## Results for crystals that contain molybdenum: densities of states near the Fermi level

Using GPAW 26.7.0 at the PBEsol level, I obtained the densities of states near the Fermi level of 6 crystals that contain molybdenum, as listed below. I took the crystal structures from earlier relaxations with rev-vdW-DF2. The column of mean atomic mass needs no calculation, since the formula determines it.

| crystal | structure | DOS within 0.2 eV of the Fermi level (states/eV per atom) | mean atomic mass (u) |
|---|---|---|---|
| MoSnS4 | P3m1 | 0.22 | 57 |
| MoSnSe4 | P2/m | 0.56 | 88 |
| ReMoTe4 | P-6m2 | 0.61 | 132 |
| ZrMoSnSe6 | P3m1 | 0.27 | 87 |
| ZrMoTe4 | P-6m2 | 0.35 | 116 |
| VMoTe4 | P-6m2 | 0.29 | 110 |

- In this table ReMoTe4 has the highest density of states near the Fermi level, 0.61 states/eV per atom, and MoSnS4 the lowest, 0.22 states/eV per atom.
- In most cases, the crystal with the higher mean atomic mass also has the higher density of states near the Fermi level.
- The tendency does not hold for ZrMoTe4 and MoSnSe4: although the mean atomic mass of ZrMoTe4 (116 u) is higher than that of MoSnSe4 (88 u), the density of states near the Fermi level of ZrMoTe4 (0.35 states/eV per atom) is lower than that of MoSnSe4 (0.56 states/eV per atom).
- Although MoSnSe4 and ZrMoSnSe6 have nearly equal mean atomic masses, 88 u and 87 u, their densities of states near the Fermi level of 0.56 states/eV per atom and 0.27 states/eV per atom are clearly different.